## Crystals that contain vanadium and their calculated maximum atomic spin moment and degree of spin polarisation near the Fermi level

For 8 crystals that contain vanadium we calculated the maximum atomic spin moment and degree of spin polarisation near the Fermi level with PBE in SIESTA, and the table collects the results. Before any of this, the structures had already been relaxed with PBEsol. Keep in mind that the mean atomic mass comes from the formula, not from the calculations.

```
crystal      structure  max. spin moment of an atom (μB)  degree of spin polarisation (%)  mean atomic mass (u)
V3AlO6              Pm                             2.115                             67.2                  27.6
La2VFeO6        P4/mmm                             2.380                              8.8                  48.1
Sc2V             P-6m2                             1.287                             45.1                  47.0
VNiP      half-Heusler                             1.663                             64.2                  46.9
VCdSeO2         P4/mmm                             0.904                             79.6                  54.9
LaVZn2          P4/mmm                             1.917                              0.3                  80.2
TaNb2VN4        P4/mmm                             0.997                             10.9                  59.2
NbVO4            I-4m2                             1.667                             89.7                  34.6
```

- If you sort by degree of spin polarisation near the Fermi level, the mean atomic mass tends to drop as you go along. It is a tendency, not a strict rule.
- VCdSeO2 and Sc2V go against the trend. VCdSeO2 has the higher degree of spin polarisation near the Fermi level of the two (79.6 % versus 45.1 %), but its mean atomic mass of 54.9 u is higher than the 47.0 u we get for Sc2V.
- If you scan the degree of spin polarisation near the Fermi level column, the top value belongs to NbVO4 with 89.7 % and the bottom value to LaVZn2 with 0.3 %.